### Crystals of space group P4mm that contain oxygen: effective electron mass and lattice parameter a

The table we put together listed the effective electron mass and lattice parameter a of 8 crystals of space group P4mm that contain oxygen, all calculated with vdW-DF-cx in SIESTA 5.4.2.

| crystal | electron mass (mₑ) | a (Å) |
|---|---|---|
| GePbO2 | 0.245 | 3.814 |
| MgSn3O4 | 0.425 | 3.904 |
| ZnSn3O4 | 0.431 | 3.891 |
| MgSnO2 | 0.504 | 3.906 |
| ZnSnO2 | 0.510 | 3.890 |
| MgPbO2 | 0.518 | 4.054 |
| BaTiO3 | 0.590 | 3.981 |
| MgGeO2 | 0.816 | 3.808 |

Knowing the lattice parameter a of a crystal in this set told us little about its effective electron mass. Swapping one element for the next one down its group, as in MgGeO2 3.808 Å, MgSnO2 3.906 Å, MgPbO2 4.054 Å, raised the lattice parameter a at each step.